# Computed minimum direct gaps for a set of crystals of three elements

Calculations with r2SCAN+D3(BJ) in GPAW provide the minimum direct gaps of 9 crystals of three elements, which are set out in the table below. The geometries were not relaxed anew here, but taken from an earlier relaxation with PBEsol. The column of mean atomic masses stands apart from the rest, as these values follow from the formula rather than from the calculations.

| crystal | minimum direct gap (eV) | mean atomic mass (u) |
|---|---|---|
| NaBH4 (Cmcm) | 7.2 | 6.31 |
| Al4N3F3 (C2) | 4.0 | 20.69 |
| Al6PN5 (Cm) | 1.2 | 21.91 |
| Li2GeO3 (Cmc2_1) | 4.5 | 22.42 |
| Al4GaN5 (Imm2) | 3.8 | 24.77 |
| MgZnO2 (P-4m2) | 2.5 | 30.42 |
| Ga6PN5 (Cm) | 0.2 | 43.28 |
| Ga2InP3 (I-4m2) | 1.7 | 57.86 |
| GaAlSb2 (P3m1) | 0.6 | 85.06 |

Broadly speaking, the mean atomic mass falls as the minimum direct gap rises in this set, so that crystals with a larger minimum direct gap mostly show a lower mean atomic mass. An exception can be seen in Al4GaN5 compared with Al6PN5, since Al4GaN5 has a larger minimum direct gap (3.8 eV as opposed to 1.2 eV) but a higher mean atomic mass (24.77 u as opposed to 21.91 u). The largest minimum direct gap in the table is found for NaBH4, namely 7.2 eV, and the smallest for Ga6PN5, namely 0.2 eV.